### Computed values for crystals that contain lead: density, minimum optical phonon frequency and maximum zone-centre phonon frequency without LO shift

For 14 crystals that contain lead I ran PBEsol calculations in Quantum ESPRESSO 7.5. The table shows the resulting density, minimum optical phonon frequency and maximum zone-centre phonon frequency without LO shift.

```
crystal,structure,density (g/cm³),min. optical phonon at Γ (cm⁻¹),"max. phonon at Γ, no LO shift (cm⁻¹)"
Na2InPb,F-43m,5.7,70.77,157
HgPbSeS,Pmm2,6.8,12.05,212
SnPb2S3,P-3m1,7.0,47.86,235
Y3PbC,Pm-3m,7.1,89.88,417
BaPb,Cmcm,7.2,40.78,103
BaPb2As2,P-3m1,7.4,50.37,133
SnPbTe2,R-3m,7.5,34.85,110
CdPbTe2,Pmn2_1,7.7,23.42,120
Pb2SeS,Pmm2,8.0,10.17,95
LaAlPbO4,I4mm,8.1,59.41,639
TiPb2O4,I4/mmm,9.0,-114.93,505
Pb3SbN,Pm-3m,10.0,-204.31,75
Pb2HN,R-3m,10.6,-226.99,424
Au2Pb,cubic Laves,15.9,-27.27,187
```

Of all the entries, Au2Pb comes out with the highest density (15.9 g/cm³), while the lowest density belongs to Na2InPb (5.7 g/cm³). The minimum optical phonon frequency and the density run against each other fairly well: a higher minimum optical phonon frequency mostly means a lower density, with some exceptions. One case that doesn't fit is LaAlPbO4 compared with HgPbSeS. The minimum optical phonon frequency of LaAlPbO4 is 59.41 cm⁻¹ and that of HgPbSeS is 12.05 cm⁻¹, but the density of LaAlPbO4 (8.1 g/cm³) is higher than the 6.8 g/cm³ of HgPbSeS. I should point out the negative entries in the table. They are imaginary phonon frequencies, and they show that the structure is not stable in this form.